## Gap between filled and empty levels and maximum atomic spin moment for a set of point defects in crystals that contain chlorine

Below are 13 point defects in crystals that contain chlorine with their gap between filled and empty levels and maximum atomic spin moment, all computed with PBE using Quantum ESPRESSO 7.5.

\begin{tabular}{lrrrr}
\hline
crystal & crystal structure & defect & gap between filled and empty levels (eV) & max. spin moment of an atom (μB) \\
\hline
BaCl2 & Pnma & Cl vacancy (12-fold site), cell of 23 atoms & 0.54 & 0.0 \\
RbClO3 & R3m & 25\% Sr & 0.24 & 0.1 \\
CsK3Cl4 & Pm-3m & K vacancy, cell of 31 atoms & 0.00 & 0.1 \\
Li5PCl2 & P2/m & Mg-doped, cell of 32 atoms & 0.06 & 0.1 \\
CsMgCl3 & P6\_3/mmc & Cs interstitial, cell of 31 atoms & 0.38 & 0.1 \\
Y4AsClO4 & P2/m & Y vacancy (site 2 of 2), cell of 29 atoms & 0.31 & 0.2 \\
AgCl & rock salt & 12.5\% S & 0.00 & 0.2 \\
AlCl3 & – & 25\% Ge, sheet & 0.19 & 0.2 \\
Li6BrClO2 & P4/mmm & Li vacancy (2-fold site), cell of 29 atoms & 0.00 & 0.3 \\
NaScCl4 & Pbcn & Se-doped, cell of 24 atoms & 0.57 & 0.5 \\
Cs2PdCl4 & P4/mmm & Cl vacancy, cell of 27 atoms & 0.62 & 0.6 \\
Na3Ag2Cl5 & R-3m & O-doped, cell of 30 atoms & 0.27 & 0.8 \\
CrCl3 & – & Ti-doped, sheet, cell of 32 atoms & 0.27 & 2.7 \\
\hline
\end{tabular}

No pattern connecting gap between filled and empty levels and maximum atomic spin moment emerges from this table.